# Crystals that contain titanium compared by effective hole mass and effective electron mass

For 9 crystals that contain titanium we calculated the effective hole mass and effective electron mass with PBEsol, running GPAW 26.7.0, and the results are summarised below. All structures were relaxed with r2SCAN before these calculations. Note on the columns: the mean atomic mass is taken from the formula, not calculated.

| crystal | structure | hole mass (mₑ) | mean atomic mass (u) | electron mass (mₑ) |
|---|---|---|---|---|
| TiCdCu2Se4 | I-42m | 1.574 | 75.41 | 0.813 |
| TiSiO4 | P-3m1 | 1.127 | 23.32 | 1.221 |
| TiSnS4 | I-4 | 0.894 | 49.14 | 0.653 |
| BaTiS3 | P3m1 | 0.880 | 56.28 | 0.825 |
| ZrTiSnPb3O9 | Cm | 0.698 | 68.23 | 0.392 |
| SrTiAl2O6 | P4/mmm | 0.627 | 28.54 | 0.881 |
| TiRhAs | half-Heusler | 0.603 | 75.23 | 0.603 |
| Ti5SiN8 | F-43m | 0.585 | 27.11 | 0.238 |
| ZrTiPb2O6 | P4/mmm | 0.432 | 64.95 | 0.269 |

In most cases a crystal with a larger effective hole mass also has a larger effective electron mass. One exception is TiSnS4, whose effective hole mass of 0.894 mₑ is larger than the 0.627 mₑ of SrTiAl2O6, whilst its effective electron mass, 0.653 mₑ, is smaller than 0.881 mₑ. The effective electron mass ranges from 0.238 mₑ for Ti5SiN8 to 1.221 mₑ for TiSiO4.